This entry collects the maximum atomic spin moment, volume per atom and formation energy of 16 crystals of space group C2/m. All values come from PBE+U calculations run in VASP.

| crystal | max. spin moment of an atom (μB) | volume per atom (Å³) | formation energy (eV/atom) |
|---|---|---|---|
| Cs4K2Co2O5 | 2.52 | 23.91 | -1.39 |
| KNa7Co2O6 | 2.56 | 16.04 | -1.49 |
| Mn3Fe4AgO12 | 4.26 | 10.65 | -1.56 |
| KCr2Ir2O8 | 2.91 | 12.46 | -1.73 |
| Li3Fe2CoO6 | 4.28 | 8.99 | -1.89 |
| Li3Fe3SbO8 | 4.29 | 10.74 | -1.92 |
| NaMn4O8 | 3.88 | 13.38 | -1.92 |
| Li3VZn4O8 | 0.00 | 9.68 | -1.97 |
| Mn5Re2O12 | 4.54 | 12.17 | -1.99 |
| BaMn2CoO6 | 3.60 | 11.77 | -2.03 |
| MnFeW2O8 | 4.62 | 15.03 | -2.04 |
| Li2NiO2F | 1.13 | 8.53 | -2.08 |
| Rb2V4Ni2O13 | 1.78 | 12.94 | -2.12 |
| Ca2In2FeO6 | 4.16 | 13.84 | -2.19 |
| Li6V2O7 | 0.98 | 9.08 | -2.41 |
| BaSrMn3F10 | 4.67 | 14.94 | -3.42 |

The volume per atom and the formation energy show no clear relation in this table. Although MnFeW2O8 and BaSrMn3F10 are almost equal in volume per atom (15.03 Å³ and 14.94 Å³), they differ markedly in formation energy (-2.04 eV/atom and -3.42 eV/atom). Whether every one of these crystals can be synthesised is not something these calculations reveal, and some are known only as hypothetical structures.